# Computed density of states near the Fermi level and formation energy for crystals that contain tin

The following table contains calculated density of states near the Fermi level and formation energy for 10 crystals that contain tin. The calculations were done with PBE in VASP.

```
crystal              DOS within 0.2 eV of the Fermi level (states/eV per atom)  formation energy (eV/atom)
CoNiSn2 (P4/mmm)                                                          0.74                      0.0877
Cu4SnN4 (P-43m)                                                           0.71                      0.7590
YZnSn (Imma)                                                              0.59                     -0.4313
YSn3 (Cu3Au type)                                                         0.56                     -0.4323
In2Ag2Au3Sn2 (Imm2)                                                       0.36                     -0.1224
Cu2SnP2Cl2 (Fmm2)                                                         0.33                     -0.2041
NbSnPb2Se6 (P4/mmm)                                                       0.30                     -0.2170
Cu2AuSn (Ama2)                                                            0.28                     -0.0051
ZnCdSnO3 (Imm2)                                                           0.13                     -1.0729
Si5Ge3Sn2 (R3m)                                                           0.06                      0.1123
```

The densities of states near the Fermi level show no clear dependence on the formation energies in this table. I obtain the highest formation energy for Cu4SnN4, with 0.7590 eV/atom, and the lowest for ZnCdSnO3, with -1.0729 eV/atom.